The table lists the ionisation energy, electron affinity and surface energy of 11 films with (11-20) faces, calculated with r2SCAN in the unnamed code.

| crystal | crystal structure | film | ionisation energy (eV) | electron affinity (eV) | surface energy (J/m²) |
|---|---|---|---|---|---|
| CuScO2(11-20) | P6_3/mmc | 4.8 Å | 4.15 | 1.89 | 1.305 |
| GaBSb2(11-20) | R3m | 6.0 Å | 4.16 | 4.08 | 0.502 |
| MgZnO2(11-20) | R-3m | 4.5 Å | 4.53 | 4.07 | 2.232 |
| Si2GeC(11-20) | P3m1 | 8.5 Å | 4.58 | 4.42 | 0.369 |
| ScAlGaN3(11-20) | P3m1 | 4.8 Å | 4.59 | 2.87 | 1.837 |
| AlInCu2O4(11-20) | P-3m1 | 6.2 Å | 4.65 | 3.94 | 0.838 |
| Al2CS(11-20) | R3m | 6.9 Å | 4.91 | 3.48 | 1.313 |
| AlGaAsN(11-20) | P3m1 | 9.0 Å | 4.96 | 4.61 | 0.076 |
| Cd2Hg2Te3Se(11-20) | R3m | 9.3 Å | 5.42 | 4.17 | 0.189 |
| Hg3TeS2(11-20) | P3m1 | 8.8 Å | 5.48 | 4.51 | 0.109 |
| Y2ZnNiO6(11-20) | R-3 | 10.9 Å | 6.56 | 5.71 | 1.325 |

Ionisation energy ranges from 4.15 eV for CuScO2(11-20) to 6.56 eV for Y2ZnNiO6(11-20). As a rule, a higher ionisation energy goes with a larger electron affinity, though not in every case. ScAlGaN3(11-20) goes against this: its ionisation energy is higher than that of GaBSb2(11-20) (4.59 eV against 4.16 eV), yet its electron affinity is smaller (2.87 eV against 4.08 eV). One more exception: for Al2CS(11-20) the ionisation energy is higher than for Si2GeC(11-20), 4.91 eV compared with 4.58 eV, but the electron affinity is smaller, 3.48 eV compared with 4.42 eV. Compare CuScO2(11-20) and GaBSb2(11-20): ionisation energy 4.15 eV and 4.16 eV, electron affinity 1.89 eV and 4.08 eV. Similar in one, clearly apart in the other.